For 7 point defects in crystals that contain oxygen, the maximum shift of a host atom and outward shift of the neighbours below were calculated with PET-OMat-S+D3(BJ) using UPET 0.3.1.

```
crystal     crystal structure                                             defect  max. shift of a host atom (Å)  mean outward shift of neighbours (Å)
MgO                  P6_3/mmc                        O vacancy, cell of 31 atoms                          0.036                                  0.00
MgZnO2                   P3m1                Mg-on-Zn antisite, cell of 36 atoms                          0.041                                 -0.02
GaInAg2O4                P2/m  Ga-on-Ag antisite (site 2 of 2), cell of 32 atoms                          0.074                                 -0.06
ZrO2                 fluorite                       Zr vacancy, cell of 23 atoms                          0.093                                  0.09
Hf2TiVO8                 P2/m                 V-on-Hf antisite, cell of 24 atoms                          0.150                                 -0.08
MnIn2O4                spinel                Mn-on-In antisite, cell of 28 atoms                          0.201                                 -0.10
BaNb2V2O11               R-3m                        V vacancy, cell of 31 atoms                          0.524                                  0.30
```

Across these crystals, outward shift of the neighbours and maximum shift of a host atom vary without a clear connection. The V vacancy in BaNb2V2O11 has the largest maximum shift of a host atom in the table (0.524 Å), the O vacancy in MgO the smallest maximum shift of a host atom (0.036 Å).